**Computed outward shift of the neighbours and maximum shift of a host atom across point defects in crystals that contain zinc**

This page gives calculated outward shift of the neighbours and maximum shift of a host atom for 14 point defects in crystals that contain zinc. The calculations were done in UPET at the PET-OMAD-S level.

```
crystal,crystal structure,defect,mean outward shift of neighbours (Å),max. shift of a host atom (Å)
ZnCd2Te3,I-4m2,"Te-on-Zn antisite, cell of 30 atoms",0.317,0.45
Zn3Hg2S5,R3m,"Hg-on-Zn antisite (site 2 of 3), cell of 30 atoms",0.163,0.17
Zn3BeS4,R3m,"Zn-on-Be antisite, cell of 32 atoms",0.137,0.16
ZnCdSeS,Cm,"Se-on-Cd antisite (site 1 of 3), cell of 36 atoms",0.051,0.17
ZnTe,P6_222,"Te vacancy, cell of 23 atoms",0.032,1.62
ZnAl,R-3m,"Al-on-Zn antisite, cell of 50 atoms",0.011,0.04
TiZnGa2,P4/mmm,"Zn-on-Ti antisite, cell of 32 atoms",-0.016,0.06
Mg4ZnCdAs4,P1,"Zn-on-As antisite (next to 1 Cd and 6 Mg), cell of 30 atoms",-0.040,0.61
Mg4ZnSe5,I4/m,"Zn-on-Mg antisite, cell of 30 atoms",-0.047,0.07
ZnPd6Pb,P4/mmm,"Pd-on-Pb antisite, cell of 32 atoms",-0.049,0.05
ZnGeP2,P-4m2,"P-on-Zn antisite, cell of 32 atoms",-0.101,0.10
CaZn2Sb2,P-3m1,"Ca vacancy, cell of 29 atoms",-0.104,0.11
MgZnCdHgTe4,I-4,"Zn-on-Mg antisite, cell of 32 atoms",-0.117,0.12
MgZn3S4,P3m1,"S vacancy (site 3 of 4), +1% biaxial strain in the (0001) plane, cell of 31 atoms",-0.172,0.54
```

There is no clear pattern linking the maximum shift of a host atom to the outward shift of the neighbours in this table. The mean maximum shift of a host atom is 0.73 Å for the 3 crystals that contain tellurium and 0.19 Å for all other crystals in the table. Of all crystals in the table, the Te vacancy in ZnTe has the largest maximum shift of a host atom (1.62 Å) and the Al-on-Zn antisite in ZnAl the smallest maximum shift of a host atom (0.04 Å).